**Point defects in crystals that contain gallium: defect formation energy and gap between filled and empty levels**

This page collects defect formation energy and gap between filled and empty levels for 10 point defects in crystals that contain gallium. All values come from r2SCAN calculations in GPAW 26.7.0.

| crystal | crystal structure | defect | defect formation energy (eV) | gap between filled and empty levels (eV) |
|---|---|---|---|---|
| Al7GaSb4As4 | Cm | As-on-Sb antisite (site 2 of 4), cell of 32 atoms | -0.67 | 0.99 |
| Al2GaInSb4 | I-42m | Ga-on-Al antisite, cell of 32 atoms | 0.11 | 0.90 |
| Ga7Te10 | R32 | Te vacancy (site 1 of 5), cell of 33 atoms | 2.29 | 0.51 |
| AlGaInSb3 | P3m1 | Al-on-Ga antisite, cell of 24 atoms | -0.09 | 0.40 |
| Al2GaBAs4 | Pm | As vacancy (site 2 of 4), cell of 31 atoms | 3.67 | 0.04 |
| GaIn2As3 | P3m1 | As vacancy (next to 3 Ga and 1 In), cell of 23 atoms | 2.98 | 0.00 |
| AlGaInAs3 | Imm2 | Al vacancy, cell of 29 atoms | 4.41 | 0.00 |
| GaAlAs2 | P3m1 | Ga-on-As antisite (site 6 of 8), cell of 48 atoms | 2.71 | 0.00 |
| GaCuS2 | I-42d | Cu interstitial, cell of 33 atoms | 2.92 | 0.00 |
| AlGaS3 | Cm | Al interstitial, cell of 31 atoms | 1.22 | 0.00 |

A mean gap between filled and empty levels of 0.76 eV holds for the 3 crystals that contain antimony, against 0.08 eV for the remaining ones. Most crystals that have a higher defect formation energy show a smaller gap between filled and empty levels. The tendency does not hold for the As vacancy in Al2GaBAs4 and the Ga-on-As antisite in GaAlAs2. With 3.67 eV against 2.71 eV, the As vacancy in Al2GaBAs4 has the higher defect formation energy, yet its gap between filled and empty levels (0.04 eV) is larger than that of the Ga-on-As antisite in GaAlAs2 (0.00 eV). Each defect is neutral, and its energy counts atoms exchanged with the pure elements.